Calculated estimated Vickers hardness, maximum zone-centre phonon frequency without LO shift and elastic constant C33 of crystals that contain arsenic

Here are the calculated estimated Vickers hardness, maximum zone-centre phonon frequency without LO shift and elastic constant C33 of 16 crystals that contain arsenic. Method: PET-OMAD-S+D3(BJ), run in UPET 0.3.1.

```json
[
  {"crystal": "InAs", "structure": "wurtzite", "estimated Vickers hardness (GPa)": 4, "max. phonon at Γ, no LO shift (cm⁻¹)": 218.73, "C33 (GPa)": 105.9},
  {"crystal": "In4SbAs2P", "structure": "P-42m", "estimated Vickers hardness (GPa)": 4, "max. phonon at Γ, no LO shift (cm⁻¹)": 301.06, "C33 (GPa)": 78.8},
  {"crystal": "In2AsP", "structure": "P-4m2", "estimated Vickers hardness (GPa)": 4, "max. phonon at Γ, no LO shift (cm⁻¹)": 310.72, "C33 (GPa)": 86.9},
  {"crystal": "In5SbAs2P2", "structure": "I-4m2", "estimated Vickers hardness (GPa)": 4, "max. phonon at Γ, no LO shift (cm⁻¹)": 314.39, "C33 (GPa)": 79.9},
  {"crystal": "Ga4SbAs2P", "structure": "P-42m", "estimated Vickers hardness (GPa)": 6, "max. phonon at Γ, no LO shift (cm⁻¹)": 337.13, "C33 (GPa)": 101.4},
  {"crystal": "Ga2AsP", "structure": "P3m1", "estimated Vickers hardness (GPa)": 6, "max. phonon at Γ, no LO shift (cm⁻¹)": 352.60, "C33 (GPa)": 164.6},
  {"crystal": "Al2GaSb2As", "structure": "I-4m2", "estimated Vickers hardness (GPa)": 5, "max. phonon at Γ, no LO shift (cm⁻¹)": 352.72, "C33 (GPa)": 84.5},
  {"crystal": "AlGaIn4As6", "structure": "P3m1", "estimated Vickers hardness (GPa)": 4, "max. phonon at Γ, no LO shift (cm⁻¹)": 355.04, "C33 (GPa)": 123.6},
  {"crystal": "Al2InSbAs2", "structure": "I-4m2", "estimated Vickers hardness (GPa)": 4, "max. phonon at Γ, no LO shift (cm⁻¹)": 355.82, "C33 (GPa)": 87.0},
  {"crystal": "AlAs", "structure": "wurtzite", "estimated Vickers hardness (GPa)": 5, "max. phonon at Γ, no LO shift (cm⁻¹)": 365.03, "C33 (GPa)": 145.3},
  {"crystal": "AlIn2AsP2", "structure": "P3m1", "estimated Vickers hardness (GPa)": 5, "max. phonon at Γ, no LO shift (cm⁻¹)": 385.01, "C33 (GPa)": 132.7},
  {"crystal": "Al2AsP", "structure": "P3m1", "estimated Vickers hardness (GPa)": 6, "max. phonon at Γ, no LO shift (cm⁻¹)": 424.59, "C33 (GPa)": 158.1},
  {"crystal": "Al5AsP4", "structure": "I-4", "estimated Vickers hardness (GPa)": 6, "max. phonon at Γ, no LO shift (cm⁻¹)": 441.96, "C33 (GPa)": 120.1},
  {"crystal": "Al5As2P3", "structure": "R3m", "estimated Vickers hardness (GPa)": 6, "max. phonon at Γ, no LO shift (cm⁻¹)": 467.21, "C33 (GPa)": 150.7},
  {"crystal": "Al5AsP4", "structure": "R3m", "estimated Vickers hardness (GPa)": 6, "max. phonon at Γ, no LO shift (cm⁻¹)": 472.90, "C33 (GPa)": 156.7},
  {"crystal": "Al4Ga3As6N", "structure": "R3m", "estimated Vickers hardness (GPa)": 4, "max. phonon at Γ, no LO shift (cm⁻¹)": 588.69, "C33 (GPa)": 162.3}
]
```

A higher elastic constant C33 tends to go with a higher maximum zone-centre phonon frequency without LO shift. Ga2AsP is an exception. Its elastic constant C33 is higher than that of Al5AsP4 (I-4) (164.6 GPa against 120.1 GPa), but its maximum zone-centre phonon frequency without LO shift is lower (352.60 cm⁻¹ against 441.96 cm⁻¹). The same holds for InAs and Al2GaSb2As. InAs has a higher elastic constant C33 than Al2GaSb2As (105.9 GPa and 84.5 GPa). Its maximum zone-centre phonon frequency without LO shift, however, is lower (218.73 cm⁻¹ and 352.72 cm⁻¹).